**Density and lattice parameter a of crystals of space group P-6m2 that contain selenium**

The density and lattice parameter a of 10 crystals of space group P-6m2 that contain selenium were computed at the rev-vdW-DF2 level with VASP. The table below collects the results. Mean atomic masses were taken from the formulas and did not come from the calculations.

```
crystal	density (g/cm³)	a (Å)	mean atomic mass (u)
ZnSnSe2	4.636	4.0028	85.51
CdSnSe2	4.842	4.2577	97.27
TiNbSe4	5.915	3.4673	76.11
HgSnSe2	5.934	4.2901	119.31
Ti2WMoSe8	6.579	3.3805	83.94
NbWMo2Se8	7.301	3.3389	91.70
VWSe4	7.499	3.3095	91.78
WMo3Te4Se4	7.864	3.4186	108.16
TaNbW2Se8	8.270	3.3746	106.11
NbW3Se8	8.446	3.3379	106.35
```

Lattice parameter a and density tended to move in opposite directions: where the lattice parameter a was larger, the density was mostly lower. HgSnSe2 was an exception when compared with ZnSnSe2. Its lattice parameter a was larger, 4.2901 Å against 4.0028 Å, and yet its density was higher, 5.934 g/cm³ against 4.636 g/cm³. WMo3Te4Se4 and NbWMo2Se8 formed a further exception: WMo3Te4Se4 had the larger lattice parameter a of the two (3.4186 Å against 3.3389 Å), yet its density of 7.864 g/cm³ was higher than the 7.301 g/cm³ of NbWMo2Se8. For ZnSnSe2 4.0028 Å, CdSnSe2 4.2577 Å, HgSnSe2 4.2901 Å, in which one element moved down its group, the lattice parameter a went up at every step.